Calculated values of density of states near the Fermi level and Fermi velocity for crystals that contain manganese

The table collects the calculated density of states near the Fermi level and Fermi velocity of 11 crystals that contain manganese, obtained with vdW-DF-C09 as implemented in SIESTA 5.4.2. The calculations were carried out on structures that had already been relaxed with PBEsol. It should be kept in mind that the mean atomic mass follows from the formula and is not a calculated result.

```
crystal   structure  mean atomic mass (u)  DOS within 0.2 eV of the Fermi level (states/eV per atom)  mean Fermi velocity (×10⁵ m/s)
Mn3Ga         Fm-3m                 58.63                                                       1.42                            1.56
Nb2MnFe      P4/mmm                 74.15                                                       0.79                            3.32
MnFeNi         P3m1                 56.49                                                       1.26                            2.83
MnGaNi2      I4/mmm                 60.51                                                       0.47                            4.25
MnFeCoPd       P4mm                 69.03                                                       1.16                            2.11
V2MnFe       P4/mmm                 53.17                                                       0.95                            2.53
MnW3           R-3m                151.61                                                       0.81                            4.56
MnCoPdPt       P4mm                103.84                                                       0.93                            3.02
TaMnB2         Amm2                 64.38                                                       0.55                            3.08
MnFeMo2      P4/mmm                 75.67                                                       1.18                            2.53
Mn2NiPd      P4/mmm                 68.75                                                       0.61                            4.27
```

Across the table, a higher Fermi velocity mostly coincides with a lower density of states near the Fermi level. An exception to this tendency is provided by MnW3 and TaMnB2: MnW3 has the higher Fermi velocity of the two (4.56 ×10⁵ m/s against 3.08 ×10⁵ m/s), yet its density of states near the Fermi level (0.81 states/eV per atom) is higher than that of TaMnB2 (0.55 states/eV per atom). The Fermi velocity is highest for MnW3 (4.56 ×10⁵ m/s) and lowest for Mn3Ga (1.56 ×10⁵ m/s). For the remaining crystals the mean Fermi velocity is 2.84 ×10⁵ m/s, whereas for the 3 crystals that contain nickel it is 3.78 ×10⁵ m/s.